The band gaps of 8 crystals of space group Pm were computed in the unnamed code at the PBE level and are listed here. No calculation enters the mean atomic mass, which the formula alone fixes.

| crystal | mean atomic mass (u) | band gap (eV) |
|---|---|---|
| SnO | 67.4 | 0.5 |
| Zr3TiB4 | 45.6 | 0.0 |
| MgPtS3 | 63.1 | 0.0 |
| MoS2 | 53.4 | 1.4 |
| PbS | 119.6 | 0.9 |
| NaCl | 29.2 | 4.0 |
| BiTe | 168.3 | 0.0 |
| Sc4BP3 | 35.4 | 0.0 |

The band gap and the mean atomic mass vary here without an evident connection.